### Films with (11-20) faces: calculated surface energy, band gap and electron affinity

The table below lists the surface energy, band gap and electron affinity of 12 films with (11-20) faces, all calculated with PBEsol in the unnamed code.

\begin{tabular}{lrrrrr}
\hline
crystal & crystal structure & film & surface energy (J/m²) & band gap (eV) & electron affinity (eV) \\
\hline
TaSiC2(11-20) & R3m & 6.4 Å & 2.06 & 0.16 & 4.144 \\
Al3InN4(11-20) & P3m1 & 6.4 Å & 1.81 & 1.52 & 3.984 \\
ScAl2InN4(11-20) & P3m1 & 5.0 Å & 1.71 & 1.21 & 3.571 \\
Gd2O3(11-20) & P-3m1 & 7.4 Å & 1.35 & 2.32 & 1.724 \\
CdSnO3(11-20) & R3c & 11.1 Å & 1.20 & 0.74 & 5.843 \\
SrTa2O6(11-20) & P-31m & 10.6 Å & 0.93 & 4.19 & 3.489 \\
AlGa3InP5(11-20) & R3m & 7.8 Å & 0.81 & 1.22 & 4.228 \\
ZnAl4As4Se(11-20) & R3m & 8.0 Å & 0.72 & 1.18 & 4.240 \\
Zn2SeS(11-20) & P3m1 & 5.8 Å & 0.43 & 2.54 & 3.521 \\
Zn5Te4Se(11-20) & R3m & 8.5 Å & 0.31 & 1.76 & 3.510 \\
ZnCdSe2(11-20) & P3m1 & 8.2 Å & 0.29 & 1.77 & 4.065 \\
CdPbSeS(11-20) & R3m & 4.2 Å & 0.28 & 1.66 & 3.535 \\
\hline
\end{tabular}

Of all the crystals listed, CdSnO3(11-20) has the largest electron affinity (5.843 eV) and Gd2O3(11-20) the smallest (1.724 eV). The band gap and the electron affinity tend to run against each other. Where the band gap is larger, the electron affinity is mostly smaller. The tendency does not always hold. For ZnAl4As4Se(11-20) the band gap is 1.18 eV, for TaSiC2(11-20) it is 0.16 eV. The electron affinity of ZnAl4As4Se(11-20) is 4.240 eV, which is larger than the 4.144 eV of TaSiC2(11-20). Among the crystals, 3 contain cadmium. Their mean electron affinity is 4.481 eV, whereas that of the others is 3.601 eV.